Table of density of states near the Fermi level and change in volume per atom for point defects in crystals that contain hafnium

The following 8 point defects in crystals that contain hafnium were calculated with PBE in VASP 6.6.1, and the table gives their density of states near the Fermi level and change in volume per atom.

```
crystal    crystal structure                      defect  DOS within 0.4 eV of the Fermi level (states/eV per atom)  change in volume (%)
ZrHfCN                   R3m                      25% Bi                                                      0.209                  4.65
HfPd2                 I4/mmm  Pt-doped, cell of 27 atoms                                                      0.538                  0.11
HfTiN                   Cmmm   O-doped, cell of 24 atoms                                                      0.485                  0.02
ZrHfAl4C5                R3m  Ge-doped, cell of 33 atoms                                                      0.095                 -0.01
HfIr3             Cu3Au type  Cu-doped, cell of 32 atoms                                                      0.711                 -0.27
HfNbCN                   R3m  Mo-doped, cell of 28 atoms                                                      0.330                 -0.48
Hf2Al3Cu                R-3m  Fe-doped, cell of 24 atoms                                                      0.770                 -1.31
ZrHf4C5                 R-3m                     8.33% W                                                      0.192                 -1.51
```

Sorting the crystals by change in volume per atom gives no systematic ordering of the density of states near the Fermi level. The change in volume per atom ranges from -1.51 % for ZrHf4C5 with 8.33% W to 4.65 % for ZrHfCN with 25% Bi. Splitting the table by whether the crystals contain nitrogen gives mean changes in volume per atom of 1.40 % for those 3 crystals and -0.60 % for the others.